For 15 films that contain nitrogen, we calculated the density of states near the Fermi level, work function and surface energy with PBEsol in VASP 6.6.1, and the results are listed in the table.

```
crystal,crystal structure,film,DOS within 0.2 eV of the Fermi level (states/eV per atom),work function (eV),surface energy (J/m²)
CaGaN(100),P4/nmm,8.8 Å,0.20,3.2,1.2
Zr2HfCN2(010),Imm2,9.1 Å,0.22,2.6,1.7
HfTiCN(110),P4/mmm,8.9 Å,0.26,3.3,1.5
Zr5CN4(100),C2/m,18.7 Å,0.32,3.7,2.8
HfTiN2(110),P4/mmm,10.9 Å,0.39,2.5,1.5
TaVN2(11-20),P-6m2,8.5 Å,0.39,4.2,3.3
ZrTaCN(110),P4/mmm,9.0 Å,0.41,3.0,1.7
Ta2WN3(10-10),P-62m,8.9 Å,0.44,4.7,2.8
ZrHf2CN2(10-10),P-3m1,5.6 Å,0.50,3.8,3.1
HfTi2N2O(110),I4mm,8.7 Å,0.50,2.4,1.3
HfMoN2(11-20),P-6m2,9.0 Å,0.55,3.0,1.5
WMo2N3(11-20),P-6m2,8.5 Å,0.58,4.4,2.2
Ti2N(100),I4_1/amd,6.2 Å,0.62,3.2,2.1
Hf2Mo2CN(100),Cmmm,13.9 Å,0.71,3.7,2.3
Zr2N(001),rutile,4.9 Å,0.98,3.4,2.4
```

A higher surface energy usually goes with a larger work function in this table. This is a tendency, and it has exceptions. A counterexample is Zr2HfCN2(010), which has a higher surface energy than CaGaN(100) (1.7 J/m² against 1.2 J/m²) and still a work function that is smaller (2.6 eV against 3.2 eV). If we sort the table by surface energy, TaVN2(11-20) comes out on top with 3.3 J/m² and CaGaN(100) at the bottom with 1.2 J/m².